Crystals that contain silicon: volume per atom and density

This table lists the volume per atom and density of 9 crystals that contain silicon, which I calculated with r2SCAN in GPAW 26.7.0. The mean atomic mass is not a result of the calculations. It follows directly from each formula.

```json
[
  {"crystal": "Zn2SiGeN4 (Pc)", "mean atomic mass (u)": 35.9, "volume per atom (Å³)": 10.802, "density (g/cm³)": 5.5},
  {"crystal": "Mo3Si5C8 (P3m1)", "mean atomic mass (u)": 32.8, "volume per atom (Å³)": 11.326, "density (g/cm³)": 4.8},
  {"crystal": "Ta2W2Si7Ge (Imm2)", "mean atomic mass (u)": 83.2, "volume per atom (Å³)": 14.194, "density (g/cm³)": 9.7},
  {"crystal": "HfSi2GeO8 (C2)", "mean atomic mass (u)": 36.3, "volume per atom (Å³)": 16.382, "density (g/cm³)": 3.7},
  {"crystal": "Si5Ge3PbC3 (Cm)", "mean atomic mass (u)": 50.1, "volume per atom (Å³)": 16.773, "density (g/cm³)": 5.0},
  {"crystal": "SiGe2 (C222_1)", "mean atomic mass (u)": 57.8, "volume per atom (Å³)": 20.048, "density (g/cm³)": 4.8},
  {"crystal": "Si4Ge5Sn2C (Cm)", "mean atomic mass (u)": 60.4, "volume per atom (Å³)": 21.387, "density (g/cm³)": 4.7},
  {"crystal": "SiSn (Iba2)", "mean atomic mass (u)": 73.4, "volume per atom (Å³)": 24.640, "density (g/cm³)": 4.9},
  {"crystal": "SiSn5 (P3m1)", "mean atomic mass (u)": 103.6, "volume per atom (Å³)": 32.422, "density (g/cm³)": 5.3}
]
```

I find the largest volume per atom for SiSn5 (32.422 Å³) and the smallest volume per atom for Zn2SiGeN4 (10.802 Å³). As a rule, the volume per atom is larger where the mean atomic mass is higher, though not in every case. Compare Ta2W2Si7Ge with SiGe2. With 83.2 u against 57.8 u, Ta2W2Si7Ge has a higher mean atomic mass, yet its volume per atom of 14.194 Å³ is smaller than the 20.048 Å³ of SiGe2.